**Computed band gap, mean nearest-neighbour distance and surface energy of films that contain zinc**

This memo covers 18 films that contain zinc. For each one the table gives band gap, mean nearest-neighbour distance and surface energy, as calculated with r2SCAN+D3(BJ) in the unnamed code.

| crystal | crystal structure | film | band gap (eV) | mean nearest-neighbour distance (Å) | surface energy (J/m²) |
|---|---|---|---|---|---|
| ZnCN2(110) | I-42d | 9.3 Å | 3.607 | 1.39 | 0.514 |
| ZnSiN2(11-20) | P3m1 | 4.6 Å | 1.463 | 1.74 | 1.766 |
| Zn2SiO4(010) | Pbam | 4.7 Å | 2.155 | 1.81 | 1.473 |
| ZnGeO3(11-20) | R-3 | 7.5 Å | 2.615 | 1.87 | 1.540 |
| ZnAlInO4(11-20) | R3m | 4.9 Å | 1.775 | 1.88 | 1.599 |
| ZnO(110) | P4_2/mnm | 17.6 Å | 1.341 | 1.91 | 1.310 |
| MgZn2N2(10-11) | P-3m1 | 10.2 Å | 0.613 | 2.04 | 1.389 |
| NaScZn4N4(100) | P2/m | 5.8 Å | 1.066 | 2.05 | 1.058 |
| ZnP2(010) | Pna2_1 | 7.6 Å | 0.000 | 2.23 | 1.370 |
| Zn2SeS(11-20) | P3m1 | 7.8 Å | 2.975 | 2.31 | 0.552 |
| Zn2BeTeSe2(11-20) | P3m1 | 6.0 Å | 2.200 | 2.32 | 0.591 |
| ZnCd2Se2S(100) | I-4m2 | 4.2 Å | 2.348 | 2.42 | 0.456 |
| LiZnP(110) | half-Heusler | 18.3 Å | 1.399 | 2.43 | 0.920 |
| Zn2GeSnAs4(100) | I-4 | 5.7 Å | 0.221 | 2.43 | 0.957 |
| Zn4CdTe4Se(100) | Imm2 | 6.4 Å | 2.009 | 2.54 | 0.473 |
| MgZn2Te3(100) | Imm2 | 10.9 Å | 2.393 | 2.63 | 0.450 |
| Zn2Al7(10-10) | P-31m | 8.5 Å | 0.000 | 2.69 | 1.188 |
| MgZnHgTe3(100) | Imm2 | 11.2 Å | 1.566 | 2.69 | 0.383 |

In most cases a higher surface energy goes along with a smaller mean nearest-neighbour distance. Compare ZnP2(010) with ZnCN2(110): ZnP2(010) has the higher surface energy, 1.370 J/m² against 0.514 J/m², and still its mean nearest-neighbour distance is larger, 2.23 Å against 1.39 Å.